# Results for change in volume per atom, gap between filled and empty levels, substitution energy and distance to the site's neighbours of point defects in crystals that contain nitrogen

For 10 point defects in crystals that contain nitrogen, the change in volume per atom, gap between filled and empty levels, substitution energy and distance to the site's neighbours were calculated with r2SCAN using the unnamed code, and the values are given below.

```
crystal     crystal structure                      defect  change in volume (%)  gap between filled and empty levels (eV)  substitution energy (eV)  mean distance to neighbours (Å)
InN                  wurtzite  Sb-doped, cell of 36 atoms                 5.026                                       0.0                      2.75                            2.624
GaInN2                     Cm   P-doped, cell of 36 atoms                 3.345                                       0.5                      1.47                            2.321
SrN6                     Fddd  Si-doped, cell of 42 atoms                 2.887                                       1.0                      2.82                            1.648
Al2Ga4As5N                 Pm  Sn-doped, cell of 24 atoms                 2.623                                       0.0                      1.33                            2.564
YN                  rock salt  Se-doped, cell of 54 atoms                 2.084                                       0.0                      1.35                            2.660
Sn3N4                    P31c   O-doped, cell of 28 atoms                 1.435                                       0.0                     -2.34                            2.086
YSc2In2N5                Imm2   O-doped, cell of 30 atoms                 0.101                                       0.0                     -2.33                            2.357
TaNO                     C2/m  Ir-doped, cell of 36 atoms                -0.432                                       0.6                      8.02                            2.001
Al3InN4                  P3m1  Si-doped, cell of 32 atoms                -0.544                                       0.0                      1.87                            1.798
Ag3SeNO3                  R3c  Sn-doped, cell of 32 atoms                -0.609                                       0.0                     -0.09                            1.987
```

Where the substitution energy is higher, the gap between filled and empty levels is mostly larger too. Against the trend, a higher substitution energy is found for Sb-doped InN than for P-doped GaInN2 (2.75 eV and 1.47 eV), whereas the gap between filled and empty levels of Sb-doped InN is smaller: 0.0 eV, compared with 0.5 eV. The lowest substitution energy was calculated for O-doped Sn3N4 and the highest for Ir-doped TaNO, with values of -2.34 eV and 8.02 eV respectively.

The defect energies are calculated for neutral defects, with atoms exchanged with the pure elements.